Computed elastic constant C11 and Young's modulus for crystals of space group R-3m that contain selenium

Using SevenNet, I obtained the elastic constant C11 and Young's modulus of 12 crystals of space group R-3m that contain selenium at the SevenNet-0 level. These calculated values are listed in the table.

| crystal | C11 (GPa) | Young's modulus (GPa) |
|---|---|---|
| NaSbSe2 | 65.6 | 44.1 |
| Sn2SeS | 75.5 | 51.1 |
| Eu2SeO | 86.2 | 57.1 |
| TiSn3Se8 | 43.7 | 29.2 |
| Ge2SeS | 100.8 | 81.9 |
| Pb2SeS | 72.5 | 54.7 |
| Cd2SeS | 96.7 | 61.8 |
| CdPbSe2 | 75.0 | 53.6 |
| Zr2SeN | 223.4 | 163.9 |
| Zn2SeS | 131.5 | 78.8 |
| Pb7Se3S4 | 73.3 | 55.0 |
| Sn2TeSe | 60.0 | 46.9 |

Crystals with a higher Young's modulus tend to have a higher elastic constant C11 as well, although the trend is not strict. I find a departure from this tendency in Pb2SeS and Sn2SeS. The Young's modulus is 54.7 GPa for Pb2SeS and 51.1 GPa for Sn2SeS, so it is higher for Pb2SeS, yet the elastic constant C11 of Pb2SeS, 72.5 GPa, is lower than the 75.5 GPa of Sn2SeS. Of the crystals in the table, 3 contain tin. Their elastic constant C11 averages 59.7 GPa, against 102.8 GPa for all others.